# Calculated band gap on the k-point mesh, net spin moment per atom and formation energy of crystals that contain oxygen

The band gap on the k-point mesh, net spin moment per atom and formation energy of 12 crystals that contain oxygen were calculated with PBE+U in VASP 6.6.1, and the results are collected in the following table. A gap below 0.1 eV counts as zero.

```
crystal      structure  gap on the k-point mesh (eV)  net moment per atom (μB)  formation energy (eV/atom)
MnCrAgO4          Cmcm                          0.00                     0.857                       -1.53
Cs2MnO3           Cmce                          0.75                     0.500                       -1.78
YCr3AgO8          P3m1                          0.00                     0.462                       -2.10
YMnAgO4           Pbcm                          0.00                     0.429                       -2.19
Li4VReO6          C2/c                          0.00                     0.333                       -2.27
Sr4ZrMn3O12       Cmmm                          0.00                     0.176                       -2.76
Y4Mn9O17            P1                          0.62                     0.167                       -2.65
Li3Fe2Si2O8         Pc                          1.56                     0.067                       -2.53
SrCa3V2O9        P-3m1                          1.69                     0.000                       -2.88
MgTi2MnO6           R3                          2.46                     0.000                       -3.17
CrPb3O4F        I4/mcm                          1.33                     0.000                       -1.65
Ba3Sr2V4O15      P-3m1                          1.53                     0.000                       -2.87
```

If we order the crystals by net spin moment per atom, the band gap on the k-point mesh mostly decreases along the list, so a larger net spin moment per atom tends to come with a smaller band gap on the k-point mesh. One exception is Cs2MnO3 compared with Sr4ZrMn3O12. Its net spin moment per atom of 0.500 μB exceeds the 0.176 μB of Sr4ZrMn3O12, while its band gap on the k-point mesh of 0.75 eV is larger than the 0.00 eV of Sr4ZrMn3O12. Averaging the band gap on the k-point mesh over the 3 crystals that contain silver gives 0.00 eV, compared with 1.10 eV for the rest. It should be kept in mind that such calculations cannot tell us whether every one of these crystals can be made. Some are known only on paper.